# Table of maximum zone-centre phonon frequency without LO shift and elastic constant C44 for crystals that contain chlorine

The table lists the maximum zone-centre phonon frequency without LO shift and elastic constant C44 of 17 crystals that contain chlorine, calculated with PET-MAD-S 1.6 in UPET 0.3.1.

```
crystal              max. phonon at Γ, no LO shift (cm⁻¹)  C44 (GPa)
Cs3BrCl2 (P-6m2)                                    149.1        8.6
CsRbCl2 (P4/mmm)                                    156.6        5.8
Cs4ZnCl6 (Im-3m)                                    212.5       12.4
BaPbCl2F2 (R-3m)                                    216.4       11.6
Cd2AsCl (P3m1)                                      222.3        6.8
CuAgCl2 (R-3m)                                      222.8        3.7
Zn2SnPCl3 (P4/mmm)                                  231.6       20.5
NaLiCl2 (P4/mmm)                                    246.1       16.7
BaSrCl2F2 (R-3m)                                    247.3       11.6
Rb2LiBiCl6 (P4/mmm)                                 259.0        8.1
Ca2SnPCl3 (P4/mmm)                                  261.8       11.5
In7CCl12 (R-3)                                      265.3        7.9
ZnCdCl4 (I-4)                                       289.7        7.5
Na2Zr3Cl8 (R3m)                                     295.6        7.5
SrMgCl4 (R-3m)                                      298.4       25.2
ScV2N2Cl (P-6m2)                                    522.8       69.5
Na2NCl (P-6m2)                                     1432.2        9.8
```

Within these crystals, the maximum zone-centre phonon frequency without LO shift gives little guide to the elastic constant C44. Cs3BrCl2 sits at the bottom of the maximum zone-centre phonon frequency without LO shift range with 149.1 cm⁻¹, and Na2NCl at the top with 1432.2 cm⁻¹. For the 3 crystals that contain sodium, the mean maximum zone-centre phonon frequency without LO shift comes to 658.0 cm⁻¹. The other crystals average 254.0 cm⁻¹.